## Calculated density of states near the Fermi level and mean nearest-neighbour distance across films with (0001) faces

Below are calculated density of states near the Fermi level and mean nearest-neighbour distance for 9 films with (0001) faces. The calculations used PBEsol and ran in VASP.

```
crystal,crystal structure,film,DOS within 0.2 eV of the Fermi level (states/eV per atom),mean nearest-neighbour distance (Å)
Nb2WMo2(0001),R-3m,4.6 Å,1.20,2.4897
TiW2(0001),CdI2 type,13.7 Å,0.98,2.6275
Ru(0001),hcp,6.4 Å,0.91,2.5717
InC(0001),P6_3/mmc,5.0 Å,0.71,2.2165
TaSiGe(0001),P3_212,8.9 Å,0.70,2.5907
TaMo4(0001),R-3m,18.2 Å,0.68,2.6479
Ga2InAu2(0001),–,"13 Å, Ga at the surface",0.35,2.6183
AgAu2(0001),–,"7 Å, Au at the surface",0.30,2.8521
Bi(0001),–,"8 Å, Bi at the surface",0.12,3.0667
```

As a rule, the density of states near the Fermi level goes down as the mean nearest-neighbour distance goes up. It is a tendency, not a law. TiW2(0001) and InC(0001) go against the trend. The mean nearest-neighbour distance is 2.6275 Å for TiW2(0001) and 2.2165 Å for InC(0001). But the density of states near the Fermi level is 0.98 states/eV per atom for TiW2(0001) and 0.71 states/eV per atom for InC(0001), so it is higher for TiW2(0001).

Bi(0001) has the largest mean nearest-neighbour distance in the table, at 3.0667 Å. InC(0001) has the smallest, at 2.2165 Å. TiW2(0001) and Ga2InAu2(0001) nearly match in mean nearest-neighbour distance (2.6275 Å and 2.6183 Å). Their density of states near the Fermi level values, 0.98 states/eV per atom and 0.35 states/eV per atom, are far apart.